## Calculated volume per atom and lattice parameter b of crystals of space group Pm that contain tellurium

Collected here are the volume per atom and lattice parameter b of 7 crystals of space group Pm that contain tellurium. None of the values is taken from experiment, since each was obtained in an r2SCAN calculation with the unnamed code. These results say nothing about whether all of the crystals can be made, and some of them have so far existed only on paper.

| crystal | volume per atom (Å³) | b (Å) |
|---|---|---|
| PdPt3TeO3 | 15.84 | 3.32 |
| PdPt3TeS3 | 20.58 | 3.61 |
| PdPt3TeSe3 | 22.91 | 3.74 |
| Fe2Te3Se | 20.05 | 3.82 |
| Mg5CdTe6 | 34.04 | 4.59 |
| MgCd5Te6 | 35.02 | 4.63 |
| PtPb3Te2Se2 | 30.74 | 4.67 |

As a rule, though not without exceptions, the crystals with a larger volume per atom are also those with a larger lattice parameter b. One pair that departs from this trend is PdPt3TeS3 and Fe2Te3Se. Although the volume per atom of PdPt3TeS3 is larger (20.58 Å³ compared with 20.05 Å³), its lattice parameter b of 3.61 Å is smaller than the 3.82 Å found for Fe2Te3Se.